Listed are 13 crystals of space group R3 that contain oxygen with their formation energy, volume per atom, net spin moment per atom and lattice parameter c, as calculated with PBEsol in VASP.

| crystal | formation energy (eV/atom) | volume per atom (Å³) | net moment per atom (μB) | c (Å) |
|---|---|---|---|---|
| Mn3SO6 | -1.1682 | 9.875 | 0.50 | 13.15 |
| TiGa3O6 | -2.1506 | 10.021 | 0.09 | 13.58 |
| TiVMnFeO6 | -2.1768 | 10.026 | 0.80 | 13.87 |
| InNi2AsO6 | -1.1666 | 10.247 | 0.00 | 13.74 |
| TiNi2SnO6 | -1.6877 | 10.418 | 0.40 | 13.70 |
| Mn3WO6 | -1.7285 | 10.953 | 0.50 | 14.01 |
| NiSiBi2O6 | -1.5904 | 11.074 | 0.20 | 13.10 |
| FeCoBi2O6 | -1.2275 | 11.396 | 0.50 | 13.31 |
| CrFeBi2O6 | -1.4443 | 11.945 | 0.74 | 13.56 |
| HfCdCuSnO6 | -1.8445 | 12.044 | 0.10 | 14.25 |
| GaFeBi2O6 | -1.4301 | 12.241 | 0.50 | 13.77 |
| LaScFeBiO6 | -2.4288 | 12.779 | 0.50 | 13.83 |
| FeSnBi2O6 | -1.3237 | 13.236 | 0.40 | 13.86 |

The net spin moment per atom ranges from 0.00 μB for InNi2AsO6 to 0.80 μB for TiVMnFeO6. Across the table, net spin moment per atom does not follow formation energy in any evident way. For the 6 crystals that contain iron, the mean net spin moment per atom is 0.57 μB, against 0.26 μB for the others.